## Calculated values: effective hole mass and minimum direct gap of crystals of three elements

The table below lists the effective hole mass and minimum direct gap of 13 crystals of three elements, calculated with LAK in VASP 6.6.1. The geometries come from an earlier relaxation with r2SCAN+rVV10. The mean atomic mass is not a calculated result but follows directly from the chemical formula.

```
crystal          mean atomic mass (u)  hole mass (mₑ)  minimum direct gap (eV)
AlB2N3 (Fmm2)                    15.1            1.13                      4.4
ScB2N3 (Fmm2)                    18.1            1.19                      2.8
PbHCl2 (P2_1/c)                  69.8            1.22                      1.6
WMoTe4 (P-6m2)                  131.7            0.52                      1.0
HfPdS4 (P2/m)                    68.9            0.65                      0.9
GeSb2Se4 (R3m)                   90.3            0.75                      0.3
GeSeS (P6_3mc)                   61.2            0.59                      0.9
SnHCl2 (P2_1/c)                  47.7            2.15                      3.9
GeSb2S4 (R3m)                    63.5            0.61                      0.4
PbBi2Te4 (R-3m)                 162.2            0.18                      1.0
InB2N3 (Fmm2)                    29.7            1.09                      3.7
AlGa2N3 (Fmm2)                   34.7            1.01                      2.6
GaB2N3 (Fmm2)                    22.2            1.12                      4.3
```

Values of the effective hole mass extend from 2.15 mₑ in the case of SnHCl2 to 0.18 mₑ in the case of PbBi2Te4. A larger effective hole mass tends to go with a larger minimum direct gap, although the relation is not strict. The tendency does not hold for GeSb2Se4 and PbBi2Te4: GeSb2Se4 has the larger effective hole mass of the two, 0.75 mₑ against 0.18 mₑ, but its minimum direct gap, 0.3 eV, is smaller than that of PbBi2Te4, 1.0 eV. Similarly, PbHCl2 has a larger effective hole mass than InB2N3 (1.22 mₑ and 1.09 mₑ, respectively), whereas its minimum direct gap is smaller, at 1.6 eV against 3.7 eV for InB2N3. In the series AlB2N3 1.13 mₑ, GaB2N3 1.12 mₑ, InB2N3 1.09 mₑ, where one element is replaced by the next one down in the same group, the effective hole mass falls at each step. Separating the 3 crystals that contain sulfur from the rest gives mean effective hole mass values of 0.62 mₑ and 1.04 mₑ respectively.